Ionisation energy, minimum direct gap and electron affinity of films that contain oxygen

Calculated quantities: ionisation energy, minimum direct gap and electron affinity. Set: 9 films that contain oxygen. Method: AM05. Program: Quantum ESPRESSO. The geometries are those obtained from an earlier relaxation with PBEsol.

| crystal | crystal structure | film | ionisation energy (eV) | minimum direct gap (eV) | electron affinity (eV) |
|---|---|---|---|---|---|
| CdGeSnO4(010) | – | 10 Å, Ge at the surface | 5.9 | 2.1 | 4.463 |
| ZnO(110) | zinc blende | 9.7 Å | 5.9 | 1.2 | 4.782 |
| SiO2(100) | P4_12_12 | 5.0 Å | 8.5 | 5.7 | 2.800 |
| TiSiO4(001) | P2_1 | 4.8 Å | 6.2 | 1.1 | 5.139 |
| TiO2(010) | Pbca | 13.8 Å | 7.7 | 2.3 | 5.369 |
| Cd2SnO4(010) | – | 10 Å, Cd at the surface | 5.8 | 0.7 | 5.157 |
| Al3GaO6(100) | – | 12 Å, Ga at the surface | 7.1 | 3.8 | 3.428 |
| ScInO3(100) | C2/m | 11.5 Å | 6.1 | 2.2 | 4.023 |
| Al2O3(001) | C2/m | 10.9 Å | 6.5 | 2.7 | 3.821 |

- The largest electron affinity in the table belongs to TiO2(010) (5.369 eV), the smallest to SiO2(100) (2.800 eV).
- Electron affinity and minimum direct gap tend to move in opposite directions in this table.
- Compare TiO2(010) (electron affinity 5.369 eV, minimum direct gap 2.3 eV) with ZnO(110) (electron affinity 4.782 eV, minimum direct gap 1.2 eV). Here the crystal with the larger electron affinity has the larger minimum direct gap.